The table lists elastic constant C12 and lattice parameter a for 12 crystals with the rock-salt structure that contain nitrogen. All values were calculated with PET-OMat-S in UPET.

```
crystal  C12 (GPa)   a (Å)
LuN           62.8  4.7538
TbN           76.5  4.9433
LaN           76.5  5.3079
TmN           76.7  4.8124
ScN          104.8  4.5181
InN          109.2  4.7140
ZrN          115.6  4.5959
HfN          120.9  4.5339
NbN          130.0  4.4551
TaN          145.6  4.4188
TiN          151.8  4.2542
AlN          151.8  4.0682
```

LaN has the largest lattice parameter a in the table, at 5.3079 Å. AlN has the smallest, at 4.0682 Å. A larger lattice parameter a tends to go with a lower elastic constant C12. This is a tendency, not a strict rule. Compare ZrN with ScN. The lattice parameter a is 4.5959 Å for ZrN and 4.5181 Å for ScN. The elastic constant C12 is 115.6 GPa for ZrN and 104.8 GPa for ScN, so ZrN has the higher elastic constant C12 despite its larger lattice parameter a.